Crystals of space group Pmm2: calculated Poisson's ratio, volume per atom and formation energy

The following table gives the Poisson's ratio, volume per atom and formation energy for 6 crystals of space group Pmm2. These values come from PBE+D3(BJ) calculations carried out in CP2K.

| crystal | Poisson's ratio | volume per atom (Å³) | formation energy (eV/atom) |
|---|---|---|---|
| Cd3HgSe2S2 | 0.380 | 27.1 | -0.50 |
| AlInAsP | 0.282 | 24.2 | -0.34 |
| AlInSbAs | 0.280 | 28.8 | -0.16 |
| GaInSbP | 0.279 | 27.3 | -0.12 |
| Al4BiSb3 | 0.264 | 29.9 | -0.04 |
| Al4SbAs3 | 0.261 | 24.3 | -0.32 |

Values of the Poisson's ratio lie between 0.261, for Al4SbAs3, and 0.380, for Cd3HgSe2S2. Crystals with a higher Poisson's ratio tend to have a lower formation energy. GaInSbP departs from this trend. Its Poisson's ratio is higher than that of Al4SbAs3 (0.279 against 0.261), yet its formation energy is higher (-0.12 eV/atom against -0.32 eV/atom). Al4BiSb3 and Al4SbAs3 have nearly the same Poisson's ratio (0.264 and 0.261) but clearly different values of the formation energy (-0.04 eV/atom and -0.32 eV/atom).